The following values of effective hole mass and maximum atomic spin moment were obtained from PBE calculations in Quantum ESPRESSO 7.5 for 15 crystals that contain chromium. The mean atomic mass is not a result of the calculations, but follows directly from the formula.

| crystal | structure | mean atomic mass (u) | hole mass (mₑ) | max. spin moment of an atom (μB) |
|---|---|---|---|---|
| NaCrSe2 | C2/m | 58 | 0.499 | 2.813 |
| LaCrO3 | cubic perovskite | 48 | 1.797 | 2.265 |
| Li2NbCr3O8 | R-3m | 28 | 2.230 | 2.389 |
| CrFe3O6 | R3 | 32 | 2.367 | 3.460 |
| LiCrO2 | C2/m | 23 | 2.405 | 2.309 |
| NaCrO2 | C2/m | 27 | 2.534 | 2.373 |
| CuCrO2 | R-3m | 37 | 2.644 | 2.436 |
| KCr2FeO8 | C2/m | 27 | 2.890 | 3.722 |
| CrGaO3 | R3c | 34 | 2.999 | 2.429 |
| CrInO3 | R3c | 43 | 3.167 | 2.419 |
| ScCrO3 | R32 | 29 | 3.241 | 2.413 |
| CrF3 | R-3c | 27 | 3.395 | 2.409 |
| CsCrP2Se7 | C2 | 73 | 3.498 | 2.740 |
| CrCoO3 | R3c | 32 | 3.615 | 2.172 |
| LaYCr2O6 | R3 | 43 | 5.133 | 2.262 |

The largest effective hole mass in the table belongs to LaYCr2O6, at 5.133 mₑ, and the smallest to NaCrSe2, at 0.499 mₑ. There is no clear tendency linking the effective hole mass to the maximum atomic spin moment here. For LaCrO3 and LaYCr2O6, the maximum atomic spin moment is nearly equal (2.265 μB and 2.262 μB), while the effective hole mass differs markedly (1.797 mₑ and 5.133 mₑ). Not all of the crystals considered here are necessarily accessible, since calculations of this kind do not decide that, and some exist only on paper.